We calculated the density of states near the Fermi level, work function and surface energy of 10 films with (100) faces with PBE in GPAW, and the table summarizes the results.

```
crystal          crystal structure    film  DOS within 0.2 eV of the Fermi level (states/eV per atom)  work function (eV)  surface energy (J/m²)
Hf4CN(100)                    Cmmm  11.4 Å                                                        0.7                 3.6                   2.37
Co3NiCu2(100)                 C2/m   6.2 Å                                                        1.3                 5.0                   1.77
MgMn2Ir(100)                  Ama2   9.0 Å                                                        1.0                 4.2                   1.40
NiPtSiGe(100)               Pmn2_1   5.3 Å                                                        0.4                 4.5                   1.31
LaPd2Ge2(100)               I4/mmm   6.6 Å                                                        0.9                 3.9                   1.17
CuAgAu2Sn2(100)               Immm   4.0 Å                                                        0.3                 4.0                   0.74
CaAg(100)                     Cmcm   8.2 Å                                                        0.6                 2.9                   0.66
TiAl4Cu(100)                P4/nmm   8.0 Å                                                        0.5                 3.7                   0.58
TiVO4(100)                    Cmmm   9.8 Å                                                        0.3                 6.0                   0.57
AuPdSn8(100)                  C222   6.6 Å                                                        0.4                 3.9                   0.45
```

Of all the crystals listed, Hf4CN(100) has the highest surface energy, at 2.37 J/m². The lowest value belongs to AuPdSn8(100), at 0.45 J/m². The density of states near the Fermi level and the surface energy tend to go together in this table: a higher density of states near the Fermi level usually comes with a higher surface energy. The trend does not hold for CaAg(100) and NiPtSiGe(100). The density of states near the Fermi level is 0.6 states/eV per atom for CaAg(100) and 0.4 states/eV per atom for NiPtSiGe(100), while the surface energy is 0.66 J/m² and 1.31 J/m² respectively, so the surface energy of CaAg(100) is lower.